For each of 15 tellurium-doped crystals that contain phosphorus, the table gives the distance to the site's neighbours and substitution energy as calculated with PET-OMat-S in UPET.

| crystal | crystal structure | defect | mean distance to neighbours (Å) | substitution energy (eV) |
|---|---|---|---|---|
| AlP | Imm2 | Te-doped, +0.8% biaxial strain in the (110) plane, cell of 32 atoms | 2.675 | 0.8 |
| In4PN3 | P-43m | Te-doped, cell of 32 atoms | 2.722 | 0.7 |
| PtP2 | Pa-3 | Te-doped, cell of 48 atoms | 2.525 | 1.6 |
| AlGa5As3P3 | Pm | Te-doped, cell of 24 atoms | 2.685 | 0.6 |
| GaP | zinc blende | Te-doped, cell of 54 atoms | 2.664 | 0.7 |
| Ga2In3AsP4 | R3m | Te-doped, cell of 30 atoms | 2.826 | 0.1 |
| TaNbMoP3 | R3 | Te-doped, cell of 24 atoms | 2.669 | 2.6 |
| Pd8PI | P-4 | Te-doped, cell of 40 atoms | 2.586 | 1.5 |
| Al3GaSb2AsP | Pm | Te-doped, cell of 32 atoms | 2.758 | −0.2 |
| LiCrPBr | P3m1 | Te-doped, cell of 36 atoms | 2.779 | 1.2 |
| TiZn3AgP4 | P-43m | Te-doped, cell of 36 atoms | 2.803 | −0.9 |
| Al2AsP | P3m1 | Te-doped, +1.2% biaxial strain in the (0001) plane, cell of 36 atoms | 2.703 | 0.8 |
| Ge2PBr | – | Te-doped, sheet, cell of 32 atoms | 2.691 | 0.9 |
| In3SbP2 | P3m1 | Te-doped, cell of 24 atoms | 2.905 | −0.5 |
| Al4AsP3 | Amm2 | Te-doped, −1.2% biaxial strain in the (001) plane, cell of 32 atoms | 2.638 | 0.8 |

No crystal in the table exceeds Te-doped TaNbMoP3 in substitution energy (2.6 eV), and none falls below Te-doped TiZn3AgP4 (−0.9 eV). A higher substitution energy mostly goes with a smaller distance to the site's neighbours in these crystals.

The trend does not hold for Te-doped LiCrPBr relative to Te-doped GaP: substitution energy 1.2 eV against 0.7 eV, distance to the site's neighbours 2.779 Å against 2.664 Å. The crystal with the higher substitution energy thus has the larger distance to the site's neighbours. Averaged over the 3 crystals that contain indium, the substitution energy is 0.1 eV. The average over the others is 0.9 eV.

Defects: neutral. Reference for exchanged atoms: the pure elements.